# Table of quasiparticle mass enhancement, maximum lasting d-shell moment and maximum instantaneous d-shell moment, crystals that contain tin

The table gives quasiparticle mass enhancement, maximum lasting d-shell moment and maximum instantaneous d-shell moment of 8 crystals that contain tin. These are calculated values, obtained with PBEsol+DMFT in w2dynamics. The crystal structures were relaxed beforehand with r2SCAN. The DMFT results are for the paramagnetic state at 600 K.

```
crystal,mass enhancement,max. lasting moment of a d shell (μB),max. instantaneous moment of a d shell (μB)
Ti6AlSnC2 (Fm-3m),1.21,0.2,1.614
NiCuPd2Sn4 (C2/m),1.07,0.1,0.956
Ba3Nb2SnO9 (P-3m1),1.41,0.4,1.502
FeSn2 (I4/mcm),3.99,1.5,2.158
RhSn2 (fluorite),1.03,0.0,1.108
V2SnC (P6_3/mmc),1.26,0.2,1.819
Nb3Sn (Pm-3n),1.13,0.2,1.746
Fe2Sn3Pb (Fmm2),4.67,1.7,2.290
```

In most cases, a larger maximum lasting d-shell moment goes with a larger quasiparticle mass enhancement. The quasiparticle mass enhancement of Fe2Sn3Pb is the largest in the set (4.67). The quasiparticle mass enhancement of RhSn2 is the smallest (1.03).